## Table of effective electron mass and density for crystals of space group P4mm

For 6 crystals of space group P4mm, I calculated the effective electron mass and density with LAK as implemented in VASP 6.6.1. The results are collected in the following table. The mean atomic mass in the table is not a result of the calculations but follows directly from the chemical formula.

| crystal | electron mass (mₑ) | density (g/cm³) | mean atomic mass (u) |
|---|---|---|---|
| HfTi2Pb3O9 | 0.96 | 8.4 | 69.3 |
| TiSnPb2O6 | 0.54 | 8.3 | 67.7 |
| BaTiO3 | 0.72 | 5.7 | 46.6 |
| TaNbP2O10 | 1.71 | 4.9 | 35.4 |
| Li4ZrTiSi2O10 | 2.48 | 3.3 | 21.3 |
| CsSrBrCl2 | 0.42 | 3.2 | 74.3 |

There is a general tendency for the effective electron mass to be smaller when the mean atomic mass is higher. The tendency does not hold for HfTi2Pb3O9 and TiSnPb2O6. The mean atomic mass of HfTi2Pb3O9 is higher (69.3 u, against 67.7 u for TiSnPb2O6). Its effective electron mass is larger (0.96 mₑ, against 0.54 mₑ). Li4ZrTiSi2O10 has the largest effective electron mass in the table, at 2.48 mₑ, while the smallest effective electron mass, 0.42 mₑ, belongs to CsSrBrCl2.